Using CP2K 2026.2 with LDA, the density and mean nearest-neighbour distance were calculated for 17 crystals that contain tin, and the results are gathered in the table. The mean atomic mass is included for reference. It follows from the formula and is not an outcome of the calculations.

| crystal | mean atomic mass (u) | density (g/cm³) | mean nearest-neighbour distance (Å) |
|---|---|---|---|
| GeSn3Te4 (R3m) | 117.4 | 6.55 | 2.93 |
| Sn3Pb3SeS5 (Cm) | 101.4 | 6.93 | 2.80 |
| CoSn2 (I4/mcm) | 98.8 | 9.47 | 2.68 |
| HgSnS2 (P-4m2) | 95.9 | 5.62 | 2.59 |
| SnPbCS (P3m1) | 92.5 | 6.73 | 2.35 |
| ZnSnSe2 (R3m) | 85.5 | 5.54 | 2.53 |
| Na2CdSnSe4 (C2/m) | 74.1 | 5.33 | 2.75 |
| Si2Sn (P6/mmm) | 58.3 | 5.02 | 2.61 |
| Si3Sn (C2/m) | 50.7 | 3.77 | 2.38 |
| Si3Sn (P3m1) | 50.7 | 3.73 | 2.39 |
| TiCd2SnO6 (R3) | 48.7 | 6.71 | 2.00 |
| Si4SnPbC4 (P3m1) | 48.6 | 5.72 | 1.97 |
| TiSi2SnS8 (P-42m) | 39.9 | 3.15 | 2.21 |
| SnCN2 (R-3m) | 39.7 | 4.29 | 1.55 |
| SiGe4SnN8 (Pm) | 39.2 | 5.34 | 1.80 |
| Si6SnC (Pm) | 37.4 | 3.40 | 2.14 |
| Mg2SnO4 (Imma) | 33.0 | 4.83 | 2.01 |

Broadly, crystals with a larger mean nearest-neighbour distance also tend to have a higher mean atomic mass. Na2CdSnSe4 does not fit this tendency: its mean nearest-neighbour distance is larger than that of HgSnS2 (2.75 Å against 2.59 Å), yet its mean atomic mass is lower (74.1 u against 95.9 u). The tendency fails for Si2Sn and SnPbCS too. Here Si2Sn is the one with the larger mean nearest-neighbour distance, 2.61 Å as opposed to 2.35 Å, while its mean atomic mass is lower than that of SnPbCS (58.3 u and 92.5 u). The mean nearest-neighbour distance spans from 1.55 Å for SnCN2 up to 2.93 Å for GeSn3Te4.

Not all of these crystals need be possible to make, and calculations of this kind cannot settle the question. Some exist only on paper.